**Crystals that contain scandium: volume per atom, density of states near the Fermi level, formation energy and elastic constant C44**

All volume per atom, density of states near the Fermi level, formation energy and elastic constant C44 values in the following table come from r2SCAN calculations in VASP 6.6.1. The table covers 15 crystals that contain scandium.

| crystal | structure | volume per atom (Å³) | DOS within 0.2 eV of the Fermi level (states/eV per atom) | formation energy (eV/atom) | C44 (GPa) |
|---|---|---|---|---|---|
| Sc3AlC | Pm-3m | 18.3 | 0.1 | -0.727 | 86 |
| Sc3GaO | Pm-3m | 16.4 | 0.6 | -1.659 | 69 |
| ScSb | rock salt | 25.5 | 0.1 | -1.128 | 30 |
| ScAg | CsCl type | 20.0 | 0.7 | -0.289 | 48 |
| Sc3AlN | Pm-3m | 17.2 | 0.5 | -1.219 | 93 |
| Sc3InO | Pm-3m | 17.5 | 0.7 | -1.636 | 71 |
| ScS | rock salt | 17.8 | 0.5 | -2.115 | 37 |
| ScCd | CsCl type | 21.9 | 0.9 | -0.345 | 63 |
| ScPt3 | Cu3Au type | 15.8 | 0.7 | -1.125 | 123 |
| Sc3AlO | Pm-3m | 16.8 | 0.7 | -1.587 | 73 |
| Sc3InN | Pm-3m | 17.8 | 0.5 | -1.295 | 90 |
| ScH2 | fluorite | 9.1 | 0.2 | -0.753 | 87 |
| Sc2Al4FeGe2 | I4/mmm | 16.9 | 0.4 | -0.537 | 56 |
| ScP | rock salt | 18.9 | 0.1 | -1.698 | 57 |
| ScInTe2 | R-3m | 30.9 | 0.2 | -1.004 | 29 |

I see a tendency for elastic constant C44 and volume per atom to move in opposite directions, with some exceptions. Compare Sc3AlC with Sc2Al4FeGe2: with elastic constant C44 values of 86 GPa and 56 GPa, the elastic constant C44 of Sc3AlC is higher. Its volume per atom, however, is larger, at 18.3 Å³ against 16.9 Å³. The same happens with Sc3InN and Sc3GaO. Although the elastic constant C44 of Sc3InN is higher than that of Sc3GaO (90 GPa and 69 GPa), the volume per atom of Sc3InN is larger: 17.8 Å³ compared with 16.4 Å³.